## Electron affinity and effective hole mass of single layers

This table lists the electron affinity and effective hole mass of 7 single layers. The values were calculated with PBE in GPAW. A relaxation with PBEsol was done first. The calculations here use the resulting structures.

\begin{tabular}{lrr}
\hline
crystal & electron affinity (eV) & hole mass (mₑ) \\
\hline
ZrHfSe4 & 5.079 & 0.164 \\
ZrHf2Se6 & 5.015 & 0.153 \\
HgSbSe3 & 4.880 & 0.275 \\
ScSbS3 & 4.297 & 0.477 \\
LiBiCl4 & 4.269 & 1.224 \\
As2Te3 & 3.665 & 0.323 \\
WTeSe & 3.370 & 0.448 \\
\hline
\end{tabular}

The electron affinity and the effective hole mass seem to move in opposite directions. There may be exceptions to this. The trend does not hold for ScSbS3 and As2Te3. ScSbS3 has an electron affinity of 4.297 eV, while As2Te3 has 3.665 eV. However, ScSbS3 has an effective hole mass of 0.477 mₑ, which is larger than the 0.323 mₑ of As2Te3.